**Results for crystals of space group R3m: Young's modulus, Poisson's ratio, elastic constant C13 and bulk modulus**

The table below lists the Young's modulus, Poisson's ratio, elastic constant C13 and bulk modulus of 7 crystals of space group R3m, calculated with PET-MAD-S 1.6+D3(BJ) in UPET.

```
crystal	Young's modulus (GPa)	Poisson's ratio	C13 (GPa)	bulk modulus (GPa)
Zn2PBr	53.7	0.2792	11.4	40
MoTeSe	79.3	0.2040	12.6	45
Zn2Cd3Te5	43.7	0.3307	28.1	43
Al3GaSbAs3	90.4	0.2643	32.6	64
ZnSe	75.9	0.2998	36.8	63
Al4GaAsP4	117.3	0.2539	38.5	79
Zn2Cd3Se2S3	52.5	0.3557	43.2	61
```

- Of the crystals listed, Al4GaAsP4 has the highest bulk modulus, at 79 GPa, while Zn2PBr has the lowest, at 40 GPa.
- There is a general tendency for the bulk modulus to be higher in crystals whose Young's modulus is higher, with some departures.
- An exception is Zn2PBr: its Young's modulus (53.7 GPa) is higher than that of Zn2Cd3Te5 (43.7 GPa), yet its bulk modulus (40 GPa) is lower than that of Zn2Cd3Te5 (43 GPa).

Some of the crystals considered exist only on paper, and calculations of this type do not indicate which of them can be made.